Computed mean nearest-neighbour distance, electron affinity and minimum direct gap of films that contain antimony

The table lists the mean nearest-neighbour distance, electron affinity and minimum direct gap of 13 films that contain antimony. I calculated all values with PBEsol in GPAW 26.7.0.

```
crystal,crystal structure,film,mean nearest-neighbour distance (Å),electron affinity (eV),minimum direct gap (eV)
Al4SbAs2P(010),Cm,6.1 Å,2.430,5.2,0.15
Al6SbAs2P3(100),C2,18.0 Å,2.406,4.6,0.72
Ga4SbAs3(010),Cm,6.1 Å,2.472,4.5,0.67
AlBSbAs(11-20),P3m1,3.8 Å,2.157,4.4,0.75
GaBSb2(11-20),R3m,8.0 Å,2.344,4.4,0.69
GaIn2Sb3(010),Imm2,13.5 Å,2.713,4.2,0.38
Ga2SbAs(11-20),P3m1,4.2 Å,2.461,3.8,1.47
Ga2InSbAs2(100),Imm2,4.2 Å,2.489,3.8,1.36
Ga4InSb2As3(010),Cm,4.2 Å,2.480,3.8,1.49
InSb(110),zinc blende,4.6 Å,2.776,3.8,1.32
In3BiSb2(10-10),–,"12 Å, Bi at the surface",2.817,3.8,0.40
Ga3In2SbAs4(010),Cm,4.2 Å,2.476,3.7,1.59
GaIn2SbAs2(100),Imm2,4.3 Å,2.522,3.7,1.50
```

The largest minimum direct gap in the table belongs to Ga3In2SbAs4(010) (1.59 eV), the smallest to Al4SbAs2P(010) (0.15 eV). Where the minimum direct gap is larger, the electron affinity is mostly smaller.

An exception to this is Al6SbAs2P3(100). Its minimum direct gap (0.72 eV) is larger than that of GaIn2Sb3(010) (0.38 eV), yet its electron affinity (4.6 eV) is larger than the 4.2 eV of GaIn2Sb3(010). The same kind of exception appears when I compare AlBSbAs(11-20) with In3BiSb2(10-10). The minimum direct gap of AlBSbAs(11-20) is 0.75 eV and that of In3BiSb2(10-10) is 0.40 eV, so AlBSbAs(11-20) has the larger minimum direct gap. Even so, the electron affinity of AlBSbAs(11-20) (4.4 eV) is larger than that of In3BiSb2(10-10) (3.8 eV).